The table lists the band gaps of 7 crystals that contain oxygen, calculated with mBJ in VASP 6.6.1. The structures used here come from an earlier relaxation with r2SCAN. The mean atomic masses are determined by the formulas, not by the calculations.

| crystal | structure | band gap (eV) | mean atomic mass (u) |
|---|---|---|---|
| Cs2GePbO4 | C2 | 3.58 | 76.21 |
| LuYO3 | R32 | 6.12 | 62.37 |
| LaAl2BiO6 | P-3m1 | 3.45 | 49.78 |
| CoRh2O4 | spinel | 2.44 | 46.96 |
| Y2O3 | Ia-3 | 5.96 | 45.16 |
| Ti3GeO8 | Pmmm | 2.66 | 28.69 |
| ZrSi2O6 | Immm | 3.88 | 27.04 |

In this set of crystals, band gap and mean atomic mass appear to be unrelated. No crystal in the table exceeds the band gap of LuYO3, which is 6.12 eV, and none falls below that of CoRh2O4, which is 2.44 eV.